The 9 lithium interstitials considered here were each calculated with SevenNet-l3i5, using SevenNet, and their defect formation energy and maximum shift of a host atom are collected in the table.

```
crystal,crystal structure,defect,defect formation energy (eV),max. shift of a host atom (Å)
BaS2,C2/c,"Li interstitial, cell of 25 atoms",-0.575,0.4
Sc4InN5,C2/m,"Li interstitial, cell of 31 atoms",2.040,0.3
Ti5SiN8,I-4,"Li interstitial, cell of 29 atoms",0.086,0.2
Si3N4,I-43d,"Li interstitial, cell of 29 atoms",2.558,0.2
MgZnO2,R3m,"Li interstitial, +3% biaxial strain in the (0001) plane, cell of 29 atoms",-0.471,0.2
Si3Ge3N8,P-6,"Li interstitial, cell of 29 atoms",-0.568,0.2
MgTe,wurtzite,"Li interstitial, cell of 37 atoms",-0.548,0.1
LaGaSe2O,Pca2_1,"Li interstitial, cell of 41 atoms",-1.119,0.1
GaAlN2,P3m1,"Li interstitial, cell of 37 atoms",1.605,0.1
```

No consistent tendency in the maximum shift of a host atom can be read from the defect formation energy for this set of crystals. The 5 crystals that contain nitrogen have a mean defect formation energy of 1.144 eV, compared with -0.678 eV for the remaining ones.

For the Li interstitial in BaS2 the defect formation energy is -0.575 eV, for the Li interstitial in Si3Ge3N8 it is -0.568 eV, practically the same. Their maximum shift of a host atom, however, is 0.4 Å and 0.2 Å respectively. With a defect formation energy of 2.558 eV, the Li interstitial in Si3N4 stands at the top of the set. The Li interstitial in LaGaSe2O stands at the bottom, with -1.119 eV.